We tabulate the substitution energy, change in volume per atom and distance to the site's neighbours for 15 mercury-doped crystals. Every entry was calculated. The method is PBEsol, and the program is VASP.

| crystal | crystal structure | defect | substitution energy (eV) | change in volume (%) | mean distance to neighbours (Å) |
|---|---|---|---|---|---|
| Ga2CdGeN4 | I-4 | Hg-doped, +1.5% biaxial strain in the (001) plane, cell of 32 atoms | 1.22 | 0.3 | 2.24 |
| InN | wurtzite | Hg-doped, cell of 36 atoms | 3.31 | 0.6 | 2.27 |
| Cu3PTe4 | I-42m | Hg-doped, cell of 32 atoms | 0.20 | 2.5 | 2.81 |
| ScAlGaN3 | I4mm | Hg-doped, −2% biaxial strain in the (001) plane, cell of 30 atoms | 6.82 | 4.2 | 2.33 |
| AlBSb2 | R3m | Hg-doped, cell of 28 atoms | 0.55 | 0.1 | 2.69 |
| Ga2SbAs | R3m | Hg-doped, cell of 28 atoms | 0.74 | 0.9 | 2.66 |
| Ga6Sb5As | Pmm2 | Hg-doped, cell of 24 atoms | 0.76 | 0.8 | 2.73 |
| LiZnN | half-Heusler | Hg-doped, cell of 48 atoms | 5.25 | 4.6 | 2.37 |
| AlCdAsSe | R3m | Hg-doped, cell of 28 atoms | 2.01 | 1.5 | 2.64 |
| Ga3InP4 | R3m | Hg-doped, +3% biaxial strain in the (0001) plane, cell of 32 atoms | 1.59 | 0.4 | 2.52 |
| InCu3O2 | R-3m | Hg-doped, cell of 24 atoms | 0.38 | 0.6 | 2.80 |
| GaInSbAs | P3m1 | Hg-doped, cell of 36 atoms | 0.90 | 0.8 | 2.71 |
| AlGaIn3P5 | R3m | Hg-doped, cell of 40 atoms | 1.54 | 0.7 | 2.54 |
| Ta2Al5Ag | P4/mmm | Hg-doped, cell of 32 atoms | 1.16 | 0.9 | 2.89 |
| ScAl2InN4 | R3m | Hg-doped, cell of 32 atoms | 3.38 | 0.9 | 2.36 |

The distance to the site's neighbours ranges from 2.24 Å to 2.89 Å. The low end is Hg-doped Ga2CdGeN4. The high end is Hg-doped Ta2Al5Ag. Crystals with a higher substitution energy mostly have a smaller distance to the site's neighbours. This is a tendency, not a strict rule. An exception: Hg-doped LiZnN has a substitution energy of 5.25 eV, above the 1.22 eV of Hg-doped Ga2CdGeN4. Its distance to the site's neighbours, 2.37 Å, is larger than the 2.24 Å of Hg-doped Ga2CdGeN4. Among the crystals here, 5 contain nitrogen. For these, the distance to the site's neighbours averages 2.31 Å. For all others it averages 2.70 Å.